# Band gap, electron affinity and ionisation energy for a set of single layers

The band gap, electron affinity and ionisation energy in this table were calculated for 6 single layers with r2SCAN. The calculations were run in the unnamed code. The crystal structures had been relaxed with rVV10 before these calculations.

| crystal | band gap (eV) | electron affinity (eV) | ionisation energy (eV) |
|---|---|---|---|
| TiGaCl6 | 0.348 | 5.418 | 5.8 |
| FeClO | 0.528 | 6.434 | 7.0 |
| SnSb2Te4 | 0.816 | 4.213 | 5.0 |
| BAs | 1.007 | 4.148 | 5.2 |
| SnS2 | 1.821 | 5.335 | 7.2 |
| BN | 5.253 | 0.817 | 6.1 |

In general, the band gap tends to be smaller where the electron affinity is larger, though not in every case. For FeClO (electron affinity 6.434 eV, band gap 0.528 eV) and TiGaCl6 (electron affinity 5.418 eV, band gap 0.348 eV), the tendency fails: the larger electron affinity belongs to FeClO, yet its band gap is larger. Of all entries, BN has the smallest electron affinity at 0.817 eV, and FeClO the largest at 6.434 eV.